For this part of the work we calculated the minimum direct gap and electron affinity of 6 films that contain lead, using rSCAN as implemented in VASP, and the results are collected in the table below. All calculations start from structures that had previously been relaxed with PBE.

```
crystal	crystal structure	film	minimum direct gap (eV)	electron affinity (eV)
SiPbC2(11-20)	P3m1	5.1 Å	0.5	4.38
Pb5Se4S(100)	Immm	8.7 Å	1.4	3.65
PbSe(110)	rock salt	8.8 Å	1.5	3.55
PbS(110)	rock salt	12.7 Å	1.4	3.40
Pb5SeS4(010)	C2/m	4.3 Å	2.1	3.07
BaPbSeS(11-20)	R3m	9.0 Å	2.4	2.12
```

Among these crystals, SiPbC2(11-20) has the largest electron affinity, at 4.38 eV, while BaPbSeS(11-20) has the smallest, at 2.12 eV. There is a general tendency for the electron affinity to be smaller where the minimum direct gap is larger, even if not every crystal follows it. This tendency does not hold everywhere. PbSe(110) has a larger minimum direct gap than PbS(110) (1.5 eV against 1.4 eV), yet its electron affinity of 3.55 eV is larger than the 3.40 eV of PbS(110).